# Table of density, elastic constant C33 and minimum optical phonon frequency for crystals that contain aluminium

The table below lists the density, elastic constant C33 and minimum optical phonon frequency of 14 crystals that contain aluminium, as calculated with PET-OMat-S in UPET.

```
crystal      structure  density (g/cm³)  C33 (GPa)  min. optical phonon at Γ (cm⁻¹)
ZnAl3C3            R3m              3.6      244.4                            114.5
AlCuSiSe4          I-4              4.4       66.9                             71.9
TiAl2GaSb4       P-4m2              4.5       70.0                             38.9
Al2GaSb2N         P3m1              4.5      116.6                             27.2
AlGa2Sb2N         P3m1              5.0      104.4                             20.6
AlGaIn2Sb4         I-4              5.1       59.6                             44.3
AlInSbN           P3m1              5.2      131.1                             57.9
AlIn5As3N3        P3m1              5.6      142.6                             26.9
TaAl4Co           R-3m              5.7      165.1                            135.0
Al3CoNiCu         P4mm              5.9      185.7                            126.8
TiMn6Al3As3      P-6m2              6.2      273.3                            102.6
ZrHfAl2Ni2       P-62m              7.7      153.1                            -26.0
Al2CuIr           P4mm              9.1      289.6                            124.1
AlNi2Cu4Pt        R-3m             10.0      304.1                             80.8
```

When the crystals are compared in pairs, the one with the higher density usually also has the higher elastic constant C33. A counterexample is AlGaIn2Sb4, whose density (5.1 g/cm³) is higher than that of ZnAl3C3 (3.6 g/cm³) but whose elastic constant C33 (59.6 GPa) is lower than the value for ZnAl3C3 (244.4 GPa). For the subset of 3 crystals that contain nickel, the average density amounts to 7.9 g/cm³, whereas the other crystals average 5.4 g/cm³. The densities range from 3.6 g/cm³ for ZnAl3C3 to 10.0 g/cm³ for AlNi2Cu4Pt.

It should be noted that the negative values in the phonon table represent imaginary frequencies. These indicate that the structure, as given, is not stable.